Ionisation energy, minimum direct gap and electron affinity across a set of films that contain silicon

This update covers 13 films that contain silicon, with the ionisation energy, minimum direct gap and electron affinity of each calculated with HSE06@PBE in GPAW. The crystal structures were relaxed beforehand with PBE.

| crystal | crystal structure | film | ionisation energy (eV) | minimum direct gap (eV) | electron affinity (eV) |
|---|---|---|---|---|---|
| SiO2(100) | Pna2_1 | 5.1 Å | 9.77 | 7.466 | 2.31 |
| MgSiO3(100) | C2/m | 6.3 Å | 9.10 | 6.720 | 2.51 |
| ZrSiO4(001) | I4_1/a | 10.6 Å | 8.67 | 6.153 | 2.62 |
| LaNbSi2O8(100) | I-4m2 | 6.9 Å | 8.32 | 4.535 | 3.92 |
| Si2N2O(110) | Cmc2_1 | 14.2 Å | 7.70 | 5.370 | 2.52 |
| Y2Si2O7(110) | C2/m | 16.3 Å | 7.64 | 5.895 | 1.74 |
| SiGeN2O(010) | Cc | 8.6 Å | 7.47 | 3.644 | 3.87 |
| HfSiO4(110) | F-43m | 11.7 Å | 6.82 | 2.571 | 4.25 |
| Mg2ZnSi3N6(010) | Cm | 9.2 Å | 5.73 | 2.688 | 3.05 |
| SiGe(11-20) | wurtzite | 7.9 Å, H-capped | 5.16 | 2.720 | 2.84 |
| SiGe2(001) | Cmcm | 6.6 Å, H-capped | 4.89 | 1.382 | 3.51 |
| Si2Sn(100) | I-4m2 | 8.3 Å, H-capped | 4.84 | 1.439 | 3.40 |
| Si2Ge3Sn(010) | Imm2 | 12.3 Å, H-capped | 4.51 | 1.185 | 3.35 |

Where the ionisation energy is higher, the minimum direct gap is usually larger too. A case that breaks the pattern is LaNbSi2O8(100) next to Y2Si2O7(110). Its ionisation energy is higher, 8.32 eV compared with 7.64 eV, and still its minimum direct gap is smaller, 4.535 eV compared with 5.895 eV.

SiGe(11-20) and HfSiO4(110) break the tendency too, since HfSiO4(110) reaches the higher ionisation energy (6.82 eV against 5.16 eV) but ends up with the smaller minimum direct gap (2.571 eV against 2.720 eV). Of the crystals in the table, SiO2(100) has the largest minimum direct gap, at 7.466 eV, and Si2Ge3Sn(010) the smallest, at 1.185 eV.